**The density, mean nearest-neighbour distance and effective hole mass of crystals of space group C2/m**

For 15 crystals of space group C2/m, we collect here the density, mean nearest-neighbour distance and effective hole mass as calculated with r2SCAN using VASP.

```
crystal,density (g/cm³),mean nearest-neighbour distance (Å),hole mass (mₑ)
Cd3Pb9Te6Se4S2,7.74,3.04,0.32
LaLuS3,5.51,2.71,0.49
NaPSe2,3.32,2.44,1.26
Bi4PIO4,8.73,2.41,0.73
YSc4AlN6,4.55,2.21,0.39
Hf2N2O,11.35,2.11,0.95
Sc2AlGa2N5,5.37,2.07,0.59
Sc2O3,3.78,2.04,2.47
La2ScAlO6,6.13,2.02,1.46
ZrO2,4.58,2.01,4.10
WPb2O5,7.97,1.99,2.01
Zr2HfSiO8,6.29,1.91,2.37
HfWO5,7.45,1.89,2.19
Si6GeSnO16,5.02,1.79,1.29
Sn2SO5,4.95,1.76,1.28
```

In this set the effective hole mass and the mean nearest-neighbour distance pull in opposite directions: where the effective hole mass is larger, the mean nearest-neighbour distance is mostly smaller. Not every crystal follows this pattern. Compare Sc2O3 and Sn2SO5, whose effective hole mass values are 2.47 mₑ and 1.28 mₑ, respectively. Although the effective hole mass of Sc2O3 is larger, its mean nearest-neighbour distance (2.04 Å) is larger than that of Sn2SO5 (1.76 Å). The mean nearest-neighbour distance spans from 1.76 Å for Sn2SO5 up to 3.04 Å for Cd3Pb9Te6Se4S2. With an effective hole mass of 1.26 mₑ for NaPSe2 and 1.28 mₑ for Sn2SO5, the two are almost alike in this respect, but their mean nearest-neighbour distance is quite different: 2.44 Å against 1.76 Å.